For 7 point defects in crystals that contain sulfur, the maximum atomic spin moment, outward shift of the neighbours, defect formation energy and maximum shift of a host atom were determined by calculation. The method was rev-vdW-DF2 and the code was VASP 6.6.1.

```
crystal    crystal structure                                              defect  max. spin moment of an atom (μB)  mean outward shift of neighbours (Å)  defect formation energy (eV)  max. shift of a host atom (Å)
VMoS4                  P-6m2                        Mo vacancy, cell of 23 atoms                             0.620                                 0.006                           6.7                          0.039
Mo4Te6SeS               P3m1          Mo vacancy (site 2 of 4), cell of 35 atoms                             0.009                                −0.088                           3.2                          0.110
VMoSe2S2                P3m1                        Mo vacancy, cell of 23 atoms                             0.668                                −0.019                           5.6                          0.099
WMoSe3S                 P3m1                  Mo-on-S antisite, cell of 24 atoms                             1.568                                −0.056                           5.5                          0.076
WMo2Se2S4               P3m1  Mo-on-Se antisite (next to 3 Mo), cell of 36 atoms                             1.615                                −0.062                           4.6                          0.078
CoSO                    P3m1                         S vacancy, cell of 26 atoms                             0.541                                 0.120                           0.8                          0.141
WMoSe2S2               P-6m2                  W-on-Se antisite, cell of 24 atoms                             1.119                                −0.053                           5.7                          0.072
```

The defect formation energy and the maximum shift of a host atom broadly move in opposite directions: where the former is higher, the latter is usually smaller. Comparing the Mo vacancy in VMoSe2S2 with the Mo-on-S antisite in WMoSe3S illustrates a departure from the trend. With a defect formation energy of 5.6 eV against 5.5 eV, the Mo vacancy in VMoSe2S2 might be expected to follow the pattern, yet its maximum shift of a host atom of 0.099 Å is larger than the 0.076 Å found for the Mo-on-S antisite in WMoSe3S. The defect formation energy is highest for the Mo vacancy in VMoS4, at 6.7 eV, and lowest for the S vacancy in CoSO, at 0.8 eV. The defects considered are neutral, with formation energies referenced to exchange of atoms with the elemental phases.